Table of calculated mean nearest-neighbour distance, formation energy and density: crystals of space group Fmm2 that contain sulfur

Calculations with MACE-MPA-0 in MACE 0.3.16 were carried out for 14 crystals of space group Fmm2 that contain sulfur. The resulting mean nearest-neighbour distance, formation energy and density are summarized in the table. The mean atomic mass listed in the table is obtained from the formula alone, not from the calculations.

```
crystal       mean nearest-neighbour distance (Å)  mean atomic mass (u)  formation energy (eV/atom)  density (g/cm³)
Ca2Ti2SO5                                   2.003                 28.79                       -3.00              3.3
Ca2Ti2S3O3                                  2.123                 32.01                       -2.40              3.3
Ca2Ti2S5O                                   2.325                 35.22                       -1.78              3.1
Na4Mg2Se3S                                  2.712                 40.95                       -1.10              2.4
Rb2Sr8Si3S5                                 2.883                 62.03                       -0.99              3.4
Mg2ZnHgTe2S2                                2.536                 79.24                       -0.74              4.6
VTl3Se2S2                                   2.540                110.77                       -0.59              6.5
GaCd2AgSe2S2                                2.461                 78.06                       -0.56              5.0
Pb4TeSeS2                                   2.964                137.44                       -0.48              7.4
SiSnS4                                      2.233                 45.84                       -0.43              2.6
Ga4TeSeS2                                   2.556                 68.70                       -0.40              4.5
CdCu2SnSe2S2                                2.409                 72.53                       -0.40              5.1
CoCu2SnS4                                   2.292                 54.12                       -0.31              4.6
Cu2HgSnSe2S2                                2.413                 83.56                       -0.29              5.9
```

- In most cases, the density is higher where the mean atomic mass is higher.
- Counter to the trend, Na4Mg2Se3S shows a density of 2.4 g/cm³, which is lower than the 3.3 g/cm³ found for Ca2Ti2SO5, even though Na4Mg2Se3S has the higher mean atomic mass (40.95 u against 28.79 u).
- For Na4Mg2Se3S, a higher mean atomic mass is found than for Ca2Ti2SO5, yet its density is lower. Its atoms take up more room, at 28.11 Å³ against 14.42 Å³, and this accounts for the difference.
- Values of the density range from 2.4 g/cm³ for Na4Mg2Se3S to 7.4 g/cm³ for Pb4TeSeS2.